We now look at 8 crystals that contain magnesium. Their Grüneisen parameter, transverse speed of sound and band gap, as given below, come from PBEsol calculations carried out in VASP 6.6.1.

| crystal | structure | Grüneisen parameter at 300 K | transverse speed of sound (km/s) | band gap (eV) |
|---|---|---|---|---|
| MgCd3S4 | P-4m2 | 0.478 | 2.04 | 1.454 |
| Mg3ZnSe4 | P-43m | 0.528 | 2.14 | 2.081 |
| CaMg2As2 | P-3m1 | 1.301 | 3.32 | 1.142 |
| MgSiO3 | R-3 | 1.308 | 5.77 | 6.020 |
| Ca3MgGe2 | Pn-3m | 1.379 | 2.60 | 0.000 |
| Mg8Ge3Pb | Pm-3m | 1.404 | 3.14 | 0.000 |
| Mg4SiPb | P4/mmm | 1.447 | 2.83 | 0.000 |
| Mg4Ag3PdSb4 | P-43m | 1.799 | 2.11 | 0.000 |

There is a general tendency for the Grüneisen parameter to be smaller in crystals whose band gap is larger. Compare MgSiO3 with MgCd3S4. Although the band gap of MgSiO3 (6.020 eV) is larger than that of MgCd3S4 (1.454 eV), the Grüneisen parameter of MgSiO3 (1.308) is larger than that of MgCd3S4 (0.478).

With PBEsol, calculated band gaps usually fall short of measured ones.